Below you'll find band gaps for 8 crystals of three elements. These are calculated values. I used VASP with r2SCAN. The structures were relaxed first, with PBE. These calculations used them as they were. The mean atomic mass only depends on the formula. It isn't one of the calculated values.

\begin{tabular}{lrr}
\hline
crystal & mean atomic mass (u) & band gap (eV) \\
\hline
SrZrO3 (cubic perovskite) & 45.4 & 3.8 \\
Cd3HgS4 (Pm) & 83.3 & 1.0 \\
MgHfO3 (R3c) & 50.2 & 5.8 \\
LaRu2P2 (I4/mmm) & 80.6 & 0.0 \\
BaZrO3 (cubic perovskite) & 55.3 & 3.6 \\
Zr2MoN3 (P-3m1) & 53.4 & 0.0 \\
Ga7As3P4 (R3m) & 59.8 & 1.3 \\
HgPtPb4 (I422) & 204.1 & 0.0 \\
\hline
\end{tabular}

There is a rough inverse trend. A larger band gap mostly comes with a lower mean atomic mass. Cd3HgS4 and Zr2MoN3 go against this. Cd3HgS4 has the larger band gap of the two (1.0 eV against 0.0 eV), but its mean atomic mass is higher: 83.3 u against 53.4 u.